**Band gaps of crystals of space group P31m**

The following table holds calculated values. It gives the band gaps for 6 crystals of space group P31m. The calculations used PBE0@PBE in GPAW. The crystal structures had been relaxed beforehand with a different method, PBE+D3(BJ). The mean atomic mass is not a result of the calculations. It follows from the formula of each crystal.

| crystal | mean atomic mass (u) | band gap (eV) |
|---|---|---|
| Al4TeSe2S | 53.19 | 2.37 |
| Al2Ga9InSe12 | 72.66 | 2.45 |
| Ga3In9TeSe6S5 | 83.51 | 1.95 |
| Al5GaIn6Se6S6 | 64.99 | 2.57 |
| AlGa9In2Se12 | 76.32 | 2.27 |
| Sb2I3Cl3 | 91.32 | 3.59 |

The band gap ranges from 1.95 eV for Ga3In9TeSe6S5 to 3.59 eV for Sb2I3Cl3. The band gap does not follow the mean atomic mass in any clear way here. 3 crystals in the table contain sulfur. Their mean band gap is 2.30 eV. The mean for the other crystals is 2.77 eV.